# Computed densities for crystals of two elements

Listed below are the densities of 7 crystals of two elements, as calculated with revPBE+D4 in VASP. Unlike the other columns, the mean atomic mass was not calculated but taken from the formula.

| crystal | structure | density (g/cm³) | mean atomic mass (u) |
|---|---|---|---|
| AlN | zinc blende | 3.3 | 20.5 |
| AlN | wurtzite | 3.3 | 20.5 |
| ScAl3 | Cu3Au type | 3.1 | 31.5 |
| GaN | zinc blende | 6.2 | 41.9 |
| HfO2 | Pca2_1 | 10.5 | 70.2 |
| SnSe2 | CdI2 type | 6.1 | 92.2 |
| TaN | rock salt | 15.3 | 97.5 |

Crystals with a higher mean atomic mass mostly have a higher density as well, though the rule does not hold for every pair. Not every pair follows this. ScAl3 has a higher mean atomic mass than AlN (zinc blende), 31.5 u against 20.5 u, yet its density is lower: 3.1 g/cm³ against 3.3 g/cm³. More room per atom makes ScAl3 less dense than AlN (zinc blende), despite its heavier atoms. The volume per atom is 16.61 Å³ for ScAl3 and 10.26 Å³ for AlN (zinc blende). Averaged over the 3 crystals that contain aluminium, the density is 3.2 g/cm³, against 9.5 g/cm³ for the rest.